Calculated band gap, surface energy, ionisation energy and electron affinity of films with (11-20) faces

To get a feel for how such data can be read, we start from a table of 15 films with (11-20) faces. Their band gap, surface energy, ionisation energy and electron affinity were calculated with r2SCAN in GPAW 26.7.0.

```
crystal,crystal structure,film,band gap (eV),surface energy (J/m²),ionisation energy (eV),electron affinity (eV)
MgSiN2(11-20),R-3m,4.2 Å,0.89,2.811,4.082,3.19
Al2O3(11-20),R3m,7.5 Å,4.02,1.703,6.960,2.94
MgSiO3(11-20),R3c,7.3 Å,4.43,1.195,6.907,2.48
PbSbAsO6(11-20),P312,7.8 Å,3.14,0.962,7.477,4.34
AlBN2(11-20),R3m,5.7 Å,3.21,0.812,5.504,2.30
CrCuS2(11-20),R3m,6.9 Å,0.21,0.763,5.164,4.96
InP(11-20),wurtzite,10.4 Å,1.65,0.654,5.524,3.87
AlGaBAs3(11-20),P3m1,9.6 Å,0.89,0.578,5.226,4.34
AlTlAsP(11-20),P3m1,6.2 Å,0.74,0.527,5.419,4.68
MgCdS2(11-20),R3m,4.1 Å,3.25,0.486,6.656,3.41
Zn2CdSe3(11-20),P3m1,4.1 Å,2.62,0.301,6.061,3.44
ZnHgS2(11-20),R3m,4.0 Å,2.22,0.260,6.122,3.90
InBiTe2(11-20),R-3m,4.5 Å,0.74,0.237,4.580,3.84
ZnHgSe2(11-20),R3m,8.3 Å,1.45,0.228,5.826,4.38
CsGeCl3(11-20),R3m,11.6 Å,3.08,0.079,5.909,2.83
```

The electron affinity and the band gap generally move in opposite directions here: where the electron affinity is larger, the band gap is usually smaller. We should not expect the rule to hold for every pair. For PbSbAsO6(11-20) and MgSiN2(11-20), the electron affinity values are 4.34 eV and 3.19 eV, so PbSbAsO6(11-20) has the larger one, but the band gap values are 3.14 eV and 0.89 eV, and the band gap of PbSbAsO6(11-20) is larger. A similar electron affinity does not guarantee a similar band gap, as PbSbAsO6(11-20) and ZnHgSe2(11-20) show. With 4.34 eV and 4.38 eV, their electron affinity hardly differs, but the band gap is 3.14 eV and 1.45 eV respectively. Averaged over the 3 crystals that contain arsenic, the electron affinity is 4.45 eV. For all the other crystals, the average is 3.46 eV.